# Computed values of substitution energy and maximum gap near the Fermi level for indium-doped crystals

The following table gives the calculated substitution energy and maximum gap near the Fermi level of 11 indium-doped crystals. The calculations were carried out with PBEsol in VASP.

| crystal | crystal structure | defect | substitution energy (eV) | max. gap near the Fermi level (eV) |
|---|---|---|---|---|
| TiSn3SeS7 | Cm | In-doped, cell of 24 atoms | 0.5 | 0.3 |
| Cd2AsP3 | C2 | In-doped, cell of 24 atoms | 0.4 | 0.3 |
| Cd2TeS | P3m1 | In-doped, +3% biaxial strain in the (0001) plane, cell of 36 atoms | 0.4 | 0.3 |
| Zn3CdTe2Se2 | Pm | In-doped, cell of 32 atoms | 1.1 | 0.5 |
| ZnCdSnO4 | Imma | In-doped, cell of 28 atoms | 1.6 | 0.5 |
| ZnCdTe2 | P3m1 | In-doped, cell of 32 atoms | 0.9 | 0.6 |
| MgZnO2 | P3m1 | In-doped, cell of 32 atoms | 1.1 | 1.1 |
| MgZn2CdS4 | P3m1 | In-doped, cell of 32 atoms | 1.1 | 1.6 |
| Mg2SiSnN4 | I-4 | In-doped, +3% biaxial strain in the (001) plane, cell of 32 atoms | 5.5 | 1.7 |
| Zr3GeO8 | Cmmm | In-doped, cell of 48 atoms | 6.9 | 2.3 |
| BN | zinc blende | In-doped, cell of 54 atoms | 10.1 | 3.8 |

As a rule, though not without exceptions, the crystals with the larger maximum gaps near the Fermi level are also those with the higher substitution energies. The tendency does not hold for In-doped MgZnO2 and In-doped ZnCdSnO4. Here In-doped MgZnO2 has the larger maximum gap near the Fermi level (1.1 eV, against 0.5 eV for In-doped ZnCdSnO4), but its substitution energy, 1.1 eV, is lower than the 1.6 eV found for In-doped ZnCdSnO4. The 6 crystals that contain cadmium have a mean substitution energy of 0.9 eV, while the mean for the remaining crystals is 4.8 eV. The defects are neutral, and their energies refer to atoms exchanged with the pure elements.